### Volume per atom, shear modulus, density and transverse speed of sound across a set of crystals that contain titanium

Calculated with SevenNet-l3i5 in SevenNet, the volume per atom, shear modulus, density and transverse speed of sound of 7 crystals that contain titanium are collected in the table below.

| crystal | structure | volume per atom (Å³) | shear modulus (GPa) | density (g/cm³) | transverse speed of sound (km/s) |
|---|---|---|---|---|---|
| BaTiSnPbO6 | Ama2 | 15.7 | 31.3 | 6.4 | 2.2 |
| TiMo | CsCl type | 15.9 | 47.0 | 7.5 | 2.5 |
| Ti2TaNbAl12 | Pmmm | 16.0 | 35.5 | 4.5 | 2.8 |
| TiTa2Nb5C4 | P3m1 | 14.1 | 79.0 | 9.0 | 3.0 |
| Ba2TiPbO6 | P4/mmm | 14.8 | 77.8 | 7.0 | 3.3 |
| TiSiO4 | R-3m | 20.6 | 25.4 | 1.9 | 3.7 |
| Ti7NbN8 | C2/m | 9.8 | 133.5 | 5.7 | 4.8 |

At 133.5 GPa, the shear modulus of Ti7NbN8 is the highest in the set. That of TiSiO4, 25.4 GPa, is the lowest. In general, a higher shear modulus goes with a smaller volume per atom in this table. The tendency does not hold for TiMo and BaTiSnPbO6. Of the two, TiMo has the higher shear modulus (47.0 GPa against 31.3 GPa), while its volume per atom is larger: 15.9 Å³ against 15.7 Å³. On average, the shear modulus is 82.7 GPa for the 3 crystals that contain niobium and 45.4 GPa for the rest.